## Volume per atom and minimum direct gap across crystals of three elements

Each row is one of 10 crystals of three elements. The columns give volume per atom and minimum direct gap. Every value was calculated with MS2, using VASP.

| crystal | volume per atom (Å³) | minimum direct gap (eV) |
|---|---|---|
| Mg5CdO6 (C2/m) | 9.955 | 3.2 |
| Mg2GeO4 (spinel) | 10.110 | 3.4 |
| YAlO3 (P3m1) | 12.007 | 3.4 |
| PbTiO3 (P4mm) | 12.253 | 2.0 |
| CuBiF4 (R-3m) | 13.906 | 0.9 |
| HfPbO3 (P4mm) | 13.973 | 2.7 |
| Ga2AsP (R3m) | 21.215 | 1.5 |
| NaMgSb (P4/nmm) | 27.052 | 1.4 |
| In4As3P (P-43m) | 27.634 | 0.2 |
| Tl3I2Br (P-6m2) | 40.489 | 2.0 |

The trend is negative. A larger volume per atom usually comes with a smaller minimum direct gap. The trend fails for Tl3I2Br and CuBiF4. By volume per atom, Tl3I2Br is ahead: 40.489 Å³ against 13.906 Å³. By minimum direct gap, the result is larger for Tl3I2Br: 2.0 eV against 0.9 eV. The largest volume per atom belongs to Tl3I2Br, at 40.489 Å³. The smallest belongs to Mg5CdO6, at 9.955 Å³. By volume per atom, CuBiF4 and HfPbO3 are almost equal, at 13.906 Å³ and 13.973 Å³. By minimum direct gap, they are not, at 0.9 eV and 2.7 eV. Split the table by whether the crystals contain oxygen. The 5 that do average 11.660 Å³ in volume per atom. The rest average 26.059 Å³.